### Calculated mean nearest-neighbour distance and work function: films that contain indium

Each row holds one of 18 films that contain indium. The columns give mean nearest-neighbour distance and work function. The values come from calculations with PBEsol in GPAW.

\begin{tabular}{lrrrr}
\hline
crystal & crystal structure & film & mean nearest-neighbour distance (Å) & work function (eV) \\
\hline
In2Te5(100) & I4/m & 4.0 Å & 2.8148 & 5.57 \\
Ga3In2As5(100) & C2 & 4.6 Å & 2.5817 & 4.88 \\
In2BAsP2(100) & I-4m2 & 5.7 Å & 2.2890 & 4.84 \\
InSn2P3(100) & – & 12 Å, In at the surface & 2.6000 & 4.56 \\
InAg3(111) & Cu3Au type & 4.8 Å & 2.9172 & 4.41 \\
Ga3InC3(11-20) & P-6m2 & 5.2 Å & 2.0193 & 4.37 \\
InTe(110) & rock salt & 17.4 Å & 3.0138 & 4.33 \\
InAu2Bi(11-20) & P-6m2 & 4.4 Å & 2.7769 & 4.19 \\
In4Cu(110) & Ccce & 10.9 Å & 2.6557 & 4.17 \\
LuIn3(111) & Cu3Au type & 10.4 Å & 3.1339 & 4.11 \\
Al5In2Cu7(110) & – & 14 Å, In at the surface & 2.5549 & 4.09 \\
ScInN2(100) & C2/m & 14.5 Å & 2.1999 & 3.99 \\
ZnIn4(001) & – & 13 Å, Zn at the surface & 2.8814 & 3.96 \\
Al3GaIn(001) & – & 12 Å, In at the surface & 2.8183 & 3.95 \\
LuInCu2(110) & Heusler & 9.1 Å & 2.7472 & 3.93 \\
Li4Sc3In3Au2(110) & – & 7 Å, Li at the surface & 2.8156 & 3.81 \\
NbInC2(001) & – & 9 Å, In at the surface & 2.2313 & 3.59 \\
KIn3(110) & Fm-3m & 8.0 Å & 3.2273 & 2.97 \\
\hline
\end{tabular}

The work function does not follow the mean nearest-neighbour distance in any clear way here. The mean nearest-neighbour distance is largest for KIn3(110) (3.2273 Å). It is smallest for Ga3InC3(11-20) (2.0193 Å). The mean nearest-neighbour distance hardly separates In2Te5(100) (2.8148 Å) from InAu2Bi(11-20) (2.7769 Å). The work function does, at 5.57 eV against 4.19 eV.